### Calculated density of states near the Fermi level and work function of films with (001) faces

This table collects density of states near the Fermi level and work function for 16 films with (001) faces, each calculated with PBE in CP2K. Geometries come from a prior relaxation with LDA.

```
crystal       crystal structure                     film  DOS within 0.2 eV of the Fermi level (states/eV per atom)  work function (eV)
PdSi(001)                  Pnma                    6.0 Å                                                       0.45                4.55
InAu3(001)                 Pmmn                   10.2 Å                                                       0.35                4.63
Zr2Au(001)               I4/mmm                   17.1 Å                                                       0.96                4.08
TiNi(001)                  Cmcm                   18.4 Å                                                       0.73                3.97
ZrHf2C3(001)               Immm                    9.8 Å                                                       0.34                3.43
CoNi2O3(001)               Immm                    4.5 Å                                                       0.82                4.68
TiVSi4(001)                P2/c                    5.8 Å                                                       0.62                4.80
NbC(001)              rock salt                   17.7 Å                                                       0.37                3.76
ZrTiSi4(001)                  –   8 Å, Zr at the surface                                                       0.54                3.50
CuS2(001)                  Pa-3                    8.6 Å                                                       0.54                5.01
RhRu2(001)                 C2/c                   10.6 Å                                                       1.20                5.23
Ag3Au(001)                 C2/m                   14.7 Å                                                       0.26                4.70
TiN(001)              rock salt                   10.4 Å                                                       0.41                2.75
TiSi(001)                     –  10 Å, Si at the surface                                                       0.81                4.19
TiSi2(001)                 Fddd                    8.5 Å                                                       0.74                3.77
CuAgF4(001)              P2_1/c                    8.0 Å                                                       0.44                6.48
```

The highest density of states near the Fermi level in the table belongs to RhRu2(001), at 1.20 states/eV per atom, and the lowest to Ag3Au(001), at 0.26 states/eV per atom. Across these crystals, knowing the density of states near the Fermi level says little about the work function.